Using GPAW 26.7.0, I obtained the mean nearest-neighbour distances of 13 crystals that contain silicon at the r2SCAN level. These calculated values are listed in the table. The mean atomic mass follows from the formula and does not depend on the calculations. Calculations of this kind do not show whether all of these crystals can be made, and some of them exist only on paper.

```
crystal	structure	mean atomic mass (u)	mean nearest-neighbour distance (Å)
VWSi2C4	P3m1	42.4	1.907
HfCoNi2Si4	Pm	58.4	2.326
Si4GeSnPbC5	Cm	47.6	1.999
Si2Ge2PbC	Imm2	70.1	2.134
Si2Ge4SnPb	I-4	84.1	2.480
TaNbSiC	R3m	78.5	2.318
Si3Ge3SnC	Pm	54.1	2.211
Pd2SiGe	Pmc2_1	78.4	2.458
W3Si5Ge	Fmm2	85.0	2.593
ZrTiSiGe	Pmmm	60.0	2.686
Si3Ge	Fmm2	39.2	2.367
Ti2TaPd3Si2Ge	Pm	80.5	2.515
TiSi3O8	C2/m	21.7	1.790
```

As a rule, though not without exception, a crystal with a larger mean nearest-neighbour distance also has a higher mean atomic mass here. The trend breaks down for Si3Ge relative to Si2Ge2PbC. Its mean nearest-neighbour distance is larger, at 2.367 Å against 2.134 Å, but its mean atomic mass is lower, at 39.2 u against 70.1 u.

The comparison of ZrTiSiGe with Si2Ge4SnPb runs against the tendency too: the mean nearest-neighbour distance is larger for ZrTiSiGe (2.686 Å) than for Si2Ge4SnPb (2.480 Å), but the mean atomic mass of ZrTiSiGe (60.0 u) is lower than the 84.1 u I calculate for Si2Ge4SnPb. Of the crystals in the table, ZrTiSiGe has the largest mean nearest-neighbour distance, 2.686 Å, and TiSi3O8 has the smallest, 1.790 Å.